Listed below are the calculated volume per atom, maximum atomic spin moment and band gap on the k-point mesh of 19 crystals that contain oxygen. The calculations were done with PBE+U in VASP 6.6.1. A gap below 0.1 eV counts as zero. No calculation is needed for the mean atomic mass, which follows from the formula.

```json
[
  {"crystal": "Ba3FeRuO6 (R-3c)", "volume per atom (Å³)": 15.7, "max. spin moment of an atom (μB)": 3.8, "gap on the k-point mesh (eV)": 0.00, "mean atomic mass (u)": 60.4},
  {"crystal": "Mg3MnCo3O8 (R-3m)", "volume per atom (Å³)": 10.2, "max. spin moment of an atom (μB)": 3.1, "gap on the k-point mesh (eV)": 1.77, "mean atomic mass (u)": 28.8},
  {"crystal": "Li5Fe7O12 (C2)", "volume per atom (Å³)": 9.4, "max. spin moment of an atom (μB)": 4.2, "gap on the k-point mesh (eV)": 1.83, "mean atomic mass (u)": 25.7},
  {"crystal": "Li4V5O12 (P-3)", "volume per atom (Å³)": 10.1, "max. spin moment of an atom (μB)": 1.8, "gap on the k-point mesh (eV)": 0.00, "mean atomic mass (u)": 22.6},
  {"crystal": "NaVCdO4 (Cmcm)", "volume per atom (Å³)": 14.1, "max. spin moment of an atom (μB)": 0.0, "gap on the k-point mesh (eV)": 3.07, "mean atomic mass (u)": 35.8},
  {"crystal": "LiV2O4 (Imma)", "volume per atom (Å³)": 10.5, "max. spin moment of an atom (μB)": 1.5, "gap on the k-point mesh (eV)": 0.10, "mean atomic mass (u)": 24.7},
  {"crystal": "GdLuO3 (Pnma)", "volume per atom (Å³)": 13.9, "max. spin moment of an atom (μB)": 6.8, "gap on the k-point mesh (eV)": 4.49, "mean atomic mass (u)": 76.0},
  {"crystal": "Li5Mn5Sn2O12 (C2)", "volume per atom (Å³)": 10.6, "max. spin moment of an atom (μB)": 4.6, "gap on the k-point mesh (eV)": 0.56, "mean atomic mass (u)": 30.8},
  {"crystal": "Co7BiO12 (Im-3)", "volume per atom (Å³)": 9.3, "max. spin moment of an atom (μB)": 1.9, "gap on the k-point mesh (eV)": 0.70, "mean atomic mass (u)": 40.7},
  {"crystal": "CoNi2O4 (spinel)", "volume per atom (Å³)": 10.1, "max. spin moment of an atom (μB)": 3.1, "gap on the k-point mesh (eV)": 0.00, "mean atomic mass (u)": 34.3},
  {"crystal": "V4BiO10 (C2/m)", "volume per atom (Å³)": 12.8, "max. spin moment of an atom (μB)": 1.1, "gap on the k-point mesh (eV)": 0.72, "mean atomic mass (u)": 38.2},
  {"crystal": "Ca3VPtO6 (R-3c)", "volume per atom (Å³)": 12.7, "max. spin moment of an atom (μB)": 2.6, "gap on the k-point mesh (eV)": 1.31, "mean atomic mass (u)": 42.0},
  {"crystal": "CrAgSnO4 (Imma)", "volume per atom (Å³)": 13.2, "max. spin moment of an atom (μB)": 3.0, "gap on the k-point mesh (eV)": 0.53, "mean atomic mass (u)": 48.9},
  {"crystal": "KCoBO3 (P2_12_12_1)", "volume per atom (Å³)": 13.9, "max. spin moment of an atom (μB)": 2.7, "gap on the k-point mesh (eV)": 3.02, "mean atomic mass (u)": 26.1},
  {"crystal": "VIn6Ge2O9 (I4/mmm)", "volume per atom (Å³)": 15.8, "max. spin moment of an atom (μB)": 2.6, "gap on the k-point mesh (eV)": 0.00, "mean atomic mass (u)": 57.2},
  {"crystal": "BaMn2Sb2O7 (C2)", "volume per atom (Å³)": 17.3, "max. spin moment of an atom (μB)": 3.8, "gap on the k-point mesh (eV)": 0.88, "mean atomic mass (u)": 50.2},
  {"crystal": "ZrCr4Pb5O15 (Cmm2)", "volume per atom (Å³)": 13.2, "max. spin moment of an atom (μB)": 2.9, "gap on the k-point mesh (eV)": 0.60, "mean atomic mass (u)": 63.0},
  {"crystal": "Ba2MnTeO6 (I4/mmm)", "volume per atom (Å³)": 14.3, "max. spin moment of an atom (μB)": 4.6, "gap on the k-point mesh (eV)": 1.12, "mean atomic mass (u)": 55.3},
  {"crystal": "ScIn2Fe3O9 (Cmc2_1)", "volume per atom (Å³)": 12.0, "max. spin moment of an atom (μB)": 4.3, "gap on the k-point mesh (eV)": 1.66, "mean atomic mass (u)": 39.1}
]
```

Knowing the band gap on the k-point mesh of a crystal in this set tells one little about its maximum atomic spin moment.